Calculated values of Young's modulus and lattice parameter b for 13 crystals of space group P2/m that contain oxygen are collected in the table. The calculations used SevenNet-0 in SevenNet 0.13.0.

```
crystal    Young's modulus (GPa)  b (Å)
SiGe2SnO8                    298  2.946
Hf2SiGeO8                    294  3.025
ZrGe2SnO8                    250  3.085
WGe2SnO8                     215  3.067
HfTiO                        203  3.087
TiIr3O8                      186  3.130
ZrNb3O8                      156  3.075
NbV3O8                       155  3.057
Nb3VO8                       134  3.101
Li2CoGeO4                    110  2.927
ScInO3                        92  3.467
Li2VAlO4                      91  2.892
ScInCu2O4                     89  3.302
```

Looking at the Young's modulus alone, the range runs from 89 GPa for ScInCu2O4 to 298 GPa for SiGe2SnO8. Here, knowing the lattice parameter b of a crystal says little about its Young's modulus.

Taking the 3 crystals that contain tin as one group, their mean Young's modulus is 254 GPa, against 151 GPa for the rest. For ZrGe2SnO8 and ZrNb3O8, similar values of lattice parameter b, 3.085 Å and 3.075 Å, come with distinct values of Young's modulus, 250 GPa and 156 GPa.